This table holds calculated electron affinity, ionisation energy and band gap for 11 films that contain silicon. I ran the calculations in CP2K at the LDA level. I had relaxed the crystal structures with r2SCAN before these calculations.

| crystal | crystal structure | film | electron affinity (eV) | ionisation energy (eV) | band gap (eV) |
|---|---|---|---|---|---|
| Si2Ge2F(0001) | – | 13 Å, H-capped, F at the surface | 7.0 | 7.562 | 0.520 |
| Si2Ge2Br(0001) | – | 13 Å, H-capped, Br at the surface | 5.3 | 5.690 | 0.414 |
| ZnSiP2(110) | I-42d | 9.5 Å | 4.8 | 5.763 | 0.981 |
| Si3C(11-20) | P3m1 | 6.7 Å | 4.6 | 4.792 | 0.182 |
| Si4C(11-20) | R3m | 3.5 Å | 4.5 | 5.210 | 0.683 |
| Si3Ge4C(11-20) | R3m | 3.7 Å | 4.3 | 4.959 | 0.678 |
| TiSi3C4(11-20) | P3m1 | 7.8 Å | 4.0 | 4.766 | 0.718 |
| Si3Sn(100) | P2/m | 11.4 Å, H-capped | 4.0 | 4.526 | 0.562 |
| Si2Ge2H(0001) | – | 13 Å, H-capped, H at the surface | 3.3 | 3.965 | 0.692 |
| SiGe2(100) | Imma | 5.9 Å, H-capped | 2.9 | 4.438 | 1.557 |
| SiSn(11-20) | wurtzite | 4.2 Å, H-capped | 2.8 | 5.484 | 2.725 |

- In this table the highest ionisation energy belongs to Si2Ge2F(0001), with 7.562 eV, and the lowest ionisation energy to Si2Ge2H(0001), with 3.965 eV.
- Where the electron affinity is larger, the ionisation energy tends to be higher too.
- I note TiSi3C4(11-20) and SiSn(11-20) as one departure from the rule. The electron affinity of TiSi3C4(11-20) (4.0 eV) is larger than that of SiSn(11-20) (2.8 eV), and still its ionisation energy, 4.766 eV, is lower than 5.484 eV.